For 6 crystals of space group R-3m we collect here the effective hole mass and effective electron mass, obtained from calculations with LAK in VASP 6.6.1. Before these calculations, all structures were relaxed with r2SCAN. Only the mean atomic mass is not a calculated quantity here. It is determined by the chemical formula.

| crystal | hole mass (mₑ) | electron mass (mₑ) | mean atomic mass (u) |
|---|---|---|---|
| CsYSe2 | 0.5 | 0.48 | 94.94 |
| KYS2 | 0.6 | 0.58 | 48.03 |
| Mg4Zn3O7 | 1.3 | 0.37 | 28.95 |
| CsScSe2 | 0.5 | 0.55 | 83.95 |
| Sc4InN5 | 0.4 | 0.44 | 36.47 |
| CsLaSe2 | 0.7 | 0.56 | 107.44 |

In this table, the effective electron mass and the effective hole mass show no clear relation to each other. Of the crystals in the table, Mg4Zn3O7 has the largest effective hole mass, at 1.3 mₑ, and Sc4InN5 the smallest, at 0.4 mₑ.